Crystals that contain tin: volume per atom and density

9 crystals that contain tin listed. Their volume per atom and density were calculated with SevenNet-0, run in SevenNet. Mean atomic mass here is a formula value, not an output of the runs.

```
crystal,structure,mean atomic mass (u),volume per atom (Å³),density (g/cm³)
HfSn2Pb3O9,P4/mmm,78.77,14.141,9.2
Ni3SnPbS2,R-3m,80.87,17.359,7.7
SnPb3Se4,P4/mmm,132.02,29.530,7.4
Ge2SnTe3,I4/mmm,107.80,28.982,6.2
Zr6SnPbO8F12,F-43m,43.90,12.102,6.0
SiGe2SnO8,Cmmm,35.00,9.983,5.8
GeSn,P3m1,95.67,30.078,5.3
SiSn3,P3m1,96.05,31.816,5.0
FeAg2SnS4,I-42m,64.82,23.122,4.7
```

Most crystals here follow one pattern. The larger the volume per atom, the higher the mean atomic mass. A few break it. GeSn is an exception with respect to Ge2SnTe3. Its volume per atom is larger (30.078 Å³ against 28.982 Å³), but its mean atomic mass is lower (95.67 u against 107.80 u). Split the table. The 3 crystals that contain oxygen have a mean volume per atom of 12.075 Å³. The remaining ones have 26.814 Å³.